### Defect formation energy and gap between filled and empty levels for point defects in crystals that contain sulfur

The table lists 12 point defects in crystals that contain sulfur. For each, it gives the defect formation energy and gap between filled and empty levels. The values were calculated with r2SCAN in GPAW.

| crystal | crystal structure | defect | defect formation energy (eV) | gap between filled and empty levels (eV) |
|---|---|---|---|---|
| ZnS | R3m | S-on-Zn antisite (site 5 of 5), cell of 30 atoms | 6.393 | 1.312 |
| Cd2SeS | P3m1 | Cd vacancy (next to 3 S and 1 Se), cell of 31 atoms | 4.330 | 0.000 |
| LiGaS2 | Pna2_1 | S vacancy (site 1 of 2), cell of 31 atoms | 3.030 | 2.871 |
| Cd5Te4S | R3m | Te vacancy (site 4 of 4), cell of 29 atoms | 2.990 | 0.737 |
| Y2CS | R-3m | Cu interstitial, cell of 29 atoms | 2.346 | 0.000 |
| CdPb4Te4S | R3m | Te-on-Pb antisite (site 2 of 4), cell of 30 atoms | 1.961 | 0.625 |
| SrS2 | I4/mcm | S interstitial, cell of 25 atoms | 1.680 | 1.691 |
| MgIn2S4 | spinel | S interstitial, cell of 29 atoms | 1.676 | 1.243 |
| Li2In2SeS3 | C2 | Se-on-S antisite (site 2 of 2), cell of 48 atoms | 0.236 | 2.476 |
| Sn4Se3S5 | R3m | Se-on-S antisite (site 1 of 3), cell of 24 atoms | 0.166 | 0.912 |
| CdHgSeS | R3m | S-on-Se antisite, cell of 28 atoms | -0.092 | 0.291 |
| Cd5Se4S | Imm2 | Li interstitial, cell of 31 atoms | -0.310 | 0.000 |

In these crystals, the gap between filled and empty levels did not follow the defect formation energy in any clear way. A similar defect formation energy did not mean a similar gap between filled and empty levels. The S vacancy in LiGaS2 and the Te vacancy in Cd5Te4S had defect formation energy values of 3.030 eV and 2.990 eV, but gap between filled and empty levels values of 2.871 eV and 0.737 eV. The 5 crystals that contain cadmium had a mean gap between filled and empty levels of 0.331 eV. The others averaged 1.501 eV. The defect energies were for neutral defects, with atoms exchanged with the pure elements.